Each row of the table is one of 10 crystals of space group R-3m that contain gold. The columns give the mean nearest-neighbour distance, bulk modulus, formation energy and shear modulus. These are results of PET-OMat-S calculations in UPET.

<table>
<tr><th>crystal</th><th>mean nearest-neighbour distance (Å)</th><th>bulk modulus (GPa)</th><th>formation energy (eV/atom)</th><th>shear modulus (GPa)</th></tr>
<tr><td>AuIrTe2</td><td>2.62</td><td>78.91</td><td>−0.1792</td><td>24.53</td></tr>
<tr><td>CoAuSi4</td><td>2.36</td><td>135.06</td><td>−0.1172</td><td>26.03</td></tr>
<tr><td>Ni3Au</td><td>2.50</td><td>179.04</td><td>0.1693</td><td>59.07</td></tr>
<tr><td>Li4InAuPb2</td><td>2.84</td><td>38.86</td><td>−0.3382</td><td>15.22</td></tr>
<tr><td>AuIrSe2</td><td>2.46</td><td>92.30</td><td>−0.2116</td><td>28.39</td></tr>
<tr><td>Al2In2CoAu</td><td>2.55</td><td>70.99</td><td>−0.2261</td><td>32.26</td></tr>
<tr><td>K5AuSb2</td><td>3.27</td><td>15.61</td><td>−0.4822</td><td>6.76</td></tr>
<tr><td>BeAu</td><td>2.50</td><td>131.96</td><td>0.0581</td><td>12.72</td></tr>
<tr><td>Cu6Au</td><td>2.55</td><td>139.55</td><td>0.0521</td><td>39.72</td></tr>
<tr><td>AuIrS2</td><td>2.33</td><td>113.42</td><td>−0.3406</td><td>35.34</td></tr>
</table>

As a rule, a higher formation energy goes with a higher bulk modulus in this table. Not every pair follows the trend. For AuIrTe2, the formation energy is −0.1792 eV/atom and the bulk modulus is 78.91 GPa. For AuIrS2, they are −0.3406 eV/atom and 113.42 GPa. So AuIrTe2 has the higher formation energy but the lower bulk modulus. Compare Li4InAuPb2 with AuIrS2. The formation energy is almost equal, −0.3382 eV/atom against −0.3406 eV/atom. The bulk modulus is not, 38.86 GPa against 113.42 GPa. No crystal in the table has a formation energy above that of Ni3Au, which is 0.1693 eV/atom. No crystal has one below that of K5AuSb2, which is −0.4822 eV/atom.